Below are 6 single layers. For each, the table gives mean nearest-neighbour distance and in-plane Young's modulus, calculated with PET-MAD-S 1.6 in UPET.

| crystal | mean nearest-neighbour distance (Å) | in-plane Young's modulus (N/m) |
|---|---|---|
| Hf3SeS5 | 2.5555 | 69.8 |
| WMoS4 | 2.4078 | 106.5 |
| TaS2 | 2.4690 | 86.3 |
| ZrSeS | 2.6135 | 70.2 |
| HfTe2 | 2.8883 | 46.3 |
| Sn2Pb2Se3S | 2.6998 | 43.3 |

Of all the crystals here, HfTe2 has the largest mean nearest-neighbour distance. Its value is 2.8883 Å. The smallest mean nearest-neighbour distance is that of WMoS4, 2.4078 Å. Mean nearest-neighbour distance and in-plane Young's modulus tend to move in opposite directions. Where the mean nearest-neighbour distance is larger, the in-plane Young's modulus is mostly lower. Take ZrSeS and Hf3SeS5. ZrSeS has the larger mean nearest-neighbour distance, 2.6135 Å against 2.5555 Å. But its in-plane Young's modulus is higher, 70.2 N/m against 69.8 N/m.